## Densities of states near the Fermi level computed for a set of crystals that contain silicon

The table lists densities of states near the Fermi level for 7 crystals that contain silicon, calculated with r2SCAN in GPAW 26.7.0. Structural relaxation was carried out in advance with PBEsol, and the values were calculated for those structures. The mean atomic mass is not a result of the calculations, but follows directly from the chemical formula.

```
crystal   structure  DOS within 0.2 eV of the Fermi level (states/eV per atom)  mean atomic mass (u)
Fe6Si          R-3m                                                       0.62                    52
VSi2         P6_422                                                       0.55                    36
NbSi2        P6_422                                                       0.36                    50
TaSi2        P6_422                                                       0.31                    79
TiTa2Si6       C222                                                       0.22                    64
W2Si3Ge        Amm2                                                       0.08                    87
Si2GeC           Pm                                                       0.05                    35
```

No clear connection between density of states near the Fermi level and mean atomic mass can be seen among these crystals. The highest density of states near the Fermi level in the table belongs to Fe6Si (0.62 states/eV per atom), the lowest to Si2GeC (0.05 states/eV per atom).